This entry collects volume per atom, band gap and density of 12 crystals that contain zinc, each obtained with PW91 in GPAW 26.7.0.

| crystal | structure | volume per atom (Å³) | band gap (eV) | density (g/cm³) |
|---|---|---|---|---|
| ZnSe | zinc blende | 23.4 | 1.14 | 5.1 |
| Zn2SeS | P-4m2 | 21.7 | 1.47 | 4.6 |
| CaZn2Ga2 | P4/nmm | 19.5 | 0.00 | 5.3 |
| ZrZnF6 | Fm-3m | 16.7 | 6.43 | 3.4 |
| TiZn | CsCl type | 15.5 | 0.00 | 6.1 |
| Zn3CdO4 | Amm2 | 13.9 | 0.37 | 5.6 |
| MgZnGa4O8 | F-43m | 10.9 | 2.64 | 5.4 |
| ZnBe4Ag | F-43m | 10.5 | 0.00 | 5.5 |
| ZnO | rock salt | 10.1 | 0.82 | 6.7 |
| LiZnN | half-Heusler | 10.0 | 0.53 | 4.8 |
| MgZn3O4 | Pm-3m | 10.0 | 1.10 | 5.9 |
| Mg3ZnO4 | Pm-3m | 9.7 | 2.20 | 4.3 |

In this set, volumes per atom and densities vary without any clear connection. Density in g/cm³ equals 1.6605 times the mean atomic mass in u, divided by the volume per atom in Å³.